Table of density and volume per atom for crystals that contain sulfur

Using CP2K 2026.2 with optB88-vdW, we computed density and volume per atom for 14 crystals that contain sulfur. The values follow.

| crystal | density (g/cm³) | volume per atom (Å³) |
|---|---|---|
| W3MoS8 (Imm2) | 6.84 | 18.3 |
| NbMoS4 (P-6m2) | 4.64 | 18.9 |
| GaCuS2 (I-42d) | 4.22 | 19.4 |
| NbMoSeS3 (P3m1) | 5.12 | 19.7 |
| W4TeSe4S3 (P3m1) | 8.42 | 20.9 |
| TaSeS (P-6m2) | 7.60 | 21.3 |
| SnS2 (Pa-3) | 4.52 | 22.4 |
| Cd6TeSeS4 (Cm) | 6.07 | 23.0 |
| GeSb2S4 (I-4m2) | 4.32 | 24.4 |
| Hf2Sn2Se3S5 (Cm) | 5.57 | 24.6 |
| Sn3Se2S4 (P-3m1) | 4.77 | 24.8 |
| CdS (P6_3mc) | 4.53 | 26.5 |
| ZnPbS2 (P3m1) | 5.12 | 27.3 |
| ZnPbS2 (P-6m2) | 4.90 | 28.5 |

Here the density and the volume per atom are not clearly related. The density follows from the mean atomic mass in u divided by the volume per atom in Å³, times 1.6605 for g/cm³. The 6 crystals that contain selenium have a mean density of 6.26 g/cm³, the others one of 4.89 g/cm³.

Calculations of this kind do not show whether all of these crystals can be made, and some exist only on paper.